Calculated shear modulus, minimum direct gap and mean nearest-neighbour distance of crystals of three elements

For 20 crystals of three elements, the shear modulus, minimum direct gap and mean nearest-neighbour distance were calculated with PBE+D3(BJ), using Quantum ESPRESSO 7.5. The results are collected in the following table. The mean atomic mass was not a result of the calculations. It followed directly from the formula.

```
crystal                     shear modulus (GPa)  mean atomic mass (u)  minimum direct gap (eV)  mean nearest-neighbour distance (Å)
SnPbI6 (R3)                                   6                 135.9                     0.68                                 2.95
In2SbI (P6_3mc)                               6                 119.6                     0.90                                 2.93
GaBP2 (R3m)                                  81                  35.6                     1.22                                 2.07
RbCdBr3 (cubic perovskite)                   12                  87.5                     1.27                                 2.98
CdGeBr6 (R3)                                  7                  83.1                     1.40                                 2.55
Ge2CO2 (I-4m2)                               51                  37.9                     1.47                                 1.85
GaSBr (Pmmn)                                 20                  60.6                     1.48                                 2.46
TlSbO2 (P4mm)                                25                  89.5                     1.64                                 2.22
Sn2I3Br (P3m1)                                7                 116.3                     1.69                                 3.12
BiIO (P4/nmm)                                22                 117.3                     1.85                                 2.69
Cs2HgSe (Heusler)                             8                 136.3                     1.92                                 3.70
AlIO (Pmmn)                                  31                  56.6                     2.16                                 2.16
Pb2I3Br (P3m1)                                7                 145.8                     2.21                                 3.18
BiBrO (P4/nmm)                               25                 101.6                     2.37                                 2.62
ZnH2O2 (P-3m1)                               33                  19.9                     2.76                                 1.21
Mg2IBr3 (P3m1)                               11                  69.2                     3.03                                 2.72
MgCdCl4 (P2/m)                               11                  46.4                     3.82                                 2.54
AlOF (Pmmn)                                  54                  20.7                     5.54                                 1.86
AlClO (Pmmn)                                 34                  26.1                     5.94                                 2.02
AlHO2 (Pnnm)                                159                  15.0                     6.08                                 1.39
```

As a tendency, the mean nearest-neighbour distance decreased across the table as the shear modulus increased. One exception was RbCdBr3: its shear modulus was higher than that of CdGeBr6 (12 GPa against 7 GPa), yet its mean nearest-neighbour distance, 2.98 Å, was larger than the 2.55 Å of CdGeBr6. The comparison of Cs2HgSe with In2SbI gave one more exception. In spite of the higher shear modulus of Cs2HgSe, 8 GPa compared with 6 GPa, its mean nearest-neighbour distance of 3.70 Å was larger than the 2.93 Å of In2SbI. Crystals that contain aluminium, of which there were 4, had a mean shear modulus of 70 GPa, compared with 21 GPa for all others.